This table contains calculated band gaps for 10 crystals that contain tin. Method: r2SCAN+rVV10. Code: the unnamed code. The geometries were taken from a prior relaxation with PBE. Mean atomic masses are derived from the formulas, not from the calculations.

| crystal | band gap (eV) | mean atomic mass (u) |
|---|---|---|
| Ca2TiSnO6 (P4/mmm) | 2.203 | 34.27 |
| SrCaSn2O6 (Pmm2) | 1.755 | 46.11 |
| Ba2TiSnO6 (P4/mmm) | 2.175 | 53.72 |
| MgSnBi2O6 (Cm) | 3.148 | 65.70 |
| NiSnBi2O6 (Cm) | 0.959 | 69.14 |
| CuAg5Sn2 (Pmm2) | 0.000 | 105.04 |
| NbSn2 (Fddd) | 0.000 | 110.11 |
| AuSn8Sb (C222) | 0.000 | 126.84 |
| SnPb4Te2Se3 (R3m) | 0.645 | 143.96 |
| CuAu5Sn2 (Pmm2) | 0.000 | 160.73 |

Crystals that contain oxygen (5 in the table) average 2.048 eV in band gap, against 0.129 eV for the others. The table shows a broad inverse relation between mean atomic mass and band gap: a higher mean atomic mass usually accompanies a smaller band gap. The trend does not hold for SnPb4Te2Se3 relative to CuAg5Sn2: mean atomic mass 143.96 u against 105.04 u, band gap 0.645 eV against 0.000 eV. The crystal with the higher mean atomic mass thus has the larger band gap.